### Crystals with the cubic perovskite structure: band gaps

Below are band gaps of 11 crystals with the cubic perovskite structure, calculated with LDA using FLEUR MaX-R8.1. The structures used here had earlier been relaxed with r2SCAN. Mean atomic masses come straight from the formulas, not from the calculations.

| crystal | band gap (eV) | mean atomic mass (u) |
|---|---|---|
| CsGeI3 | 0.52 | 117.2 |
| CsSnBr3 | 0.40 | 98.3 |
| CsGeBr3 | 0.53 | 89.1 |
| CsGeCl3 | 0.77 | 62.4 |
| BaSnO3 | 0.65 | 60.8 |
| HfGeO3 | 1.44 | 59.8 |
| BaZrO3 | 3.10 | 55.3 |
| SrNbO3 | 0.00 | 45.7 |
| LaAlO3 | 3.43 | 42.8 |
| NaSbO3 | 0.00 | 38.5 |
| TiClF3 | 0.00 | 28.1 |

Mean atomic mass does not follow band gap in any clear way here. The band gap decreases step by step along CsGeCl3 0.77 eV, CsGeBr3 0.53 eV, CsGeI3 0.52 eV, in which a single element moves down its group.

LDA usually gives band gaps smaller than those measured.